The table lists the band gaps of 15 crystals of space group P3m1, calculated with HSE06@PBE in GPAW. Structures: relaxed with PBEsol before these calculations. Unlike the other columns, the mean atomic mass is fixed by the formula.

```
crystal,band gap (eV),mean atomic mass (u)
MgZnCd2Te4,1.80,103.1
SiGe3,0.83,61.5
NaLiSe2,1.19,47.0
Zn4SeS3,2.73,54.6
MgCdTe2,2.11,98.0
GaB3P2N2,1.48,24.0
SnC,1.61,65.4
GaBP2,1.01,35.6
MgBeHgS3,2.05,55.0
YGa4BN6,2.81,38.6
NaAsTeSe,0.86,76.1
ZnBeS2,4.23,34.6
AlGa7N8,3.38,39.2
Hf2Ge3SnO9,4.08,55.8
LuYO3,6.17,62.4
```

The largest band gap belongs to LuYO3 (6.17 eV), the smallest to SiGe3 (0.83 eV). The mean atomic mass does not follow the band gap in any clear way here.